The table below lists the mean nearest-neighbour distance and density of 15 crystals of space group P3m1, all calculated with PBEsol in Quantum ESPRESSO.

| crystal | mean nearest-neighbour distance (Å) | density (g/cm³) |
|---|---|---|
| Ni5Pd3Si2Ge2 | 2.391 | 9.06 |
| Cd6TeSeS4 | 2.558 | 5.20 |
| MgZn5S6 | 2.327 | 3.82 |
| BaCaY2Mg8 | 3.196 | 2.78 |
| Mg3Zn5O8 | 1.971 | 4.63 |
| GaIn5As3P3 | 2.541 | 5.14 |
| Zn3SnO4 | 2.006 | 5.96 |
| TiTaNbC3 | 2.189 | 9.31 |
| InNi2Au2Pd2Ge | 2.581 | 12.42 |
| Zn3Hg3Te4Se2 | 2.625 | 6.92 |
| AlInBN3 | 1.783 | 5.14 |
| Al2GaCu2 | 2.450 | 5.75 |
| LiGa2AgO4 | 1.887 | 5.51 |
| CdHg2S3 | 2.538 | 6.68 |
| Si5PbC6 | 1.902 | 5.07 |

Knowing the mean nearest-neighbour distance of a crystal here tells us little about its density. Of the crystals in the table, 3 contain magnesium. Their mean density is 3.74 g/cm³, against 6.85 g/cm³ for the others. The crystals InNi2Au2Pd2Ge and Zn3Hg3Te4Se2 have nearly the same mean nearest-neighbour distance, 2.581 Å and 2.625 Å, yet their density differs clearly: 12.42 g/cm³ against 6.92 g/cm³.